Volume per atom and density of crystals of space group Imma

For 11 crystals of space group Imma, the table gives the volume per atom and density as obtained from MACE-MPA-0 calculations carried out with MACE. The column with the mean atomic mass is taken from the formula of each crystal rather than computed.

| crystal | mean atomic mass (u) | volume per atom (Å³) | density (g/cm³) |
|---|---|---|---|
| Ca3GeO | 41.77 | 21.73 | 3.19 |
| In2CO | 64.41 | 13.89 | 7.70 |
| MgAl | 25.64 | 19.42 | 2.19 |
| CdPb3Te4 | 155.55 | 33.89 | 7.62 |
| SrNbO3 | 45.70 | 13.44 | 5.65 |
| SrTiO3 | 36.70 | 12.25 | 4.98 |
| ZrWMo | 123.67 | 18.53 | 11.08 |
| ScInFeS4 | 49.12 | 21.28 | 3.83 |
| MnFeNi5Pt | 74.92 | 12.00 | 10.37 |
| LaZn2 | 89.89 | 22.75 | 6.56 |
| TiMoN | 52.61 | 12.16 | 7.19 |

The density ranges from 2.19 g/cm³ for MgAl to 11.08 g/cm³ for ZrWMo. The density and the mean atomic mass go roughly hand in hand: a higher density usually comes with a higher mean atomic mass. In2CO and LaZn2 show that the rule can fail. The density is higher for In2CO (7.70 g/cm³) than for LaZn2 (6.56 g/cm³), whereas the mean atomic mass is lower for In2CO (64.41 u) than for LaZn2 (89.89 u). The lower density of LaZn2 compared with In2CO may seem surprising, given that its atoms are heavier on average. The explanation lies entirely in the volume per atom, which is 22.75 Å³ for LaZn2 and only 13.89 Å³ for In2CO. Density is mean atomic mass over this volume, and here the difference in volume wins.